### Band gap and elastic constant C12 of crystals of space group R-3m from calculation

We report the band gap and elastic constant C12 of 6 crystals of space group R-3m. Each value was calculated with LDA, as implemented in SIESTA.

```
crystal	band gap (eV)	C12 (GPa)
SnPbTe2	0.276	20
HgSnS2	0.000	68
Ag3Au2	0.000	137
Sb	0.000	29
CdPbSe2	0.272	48
LiCu3O2	1.305	117
```

In this table, the elastic constant C12 and the band gap vary largely independently of each other.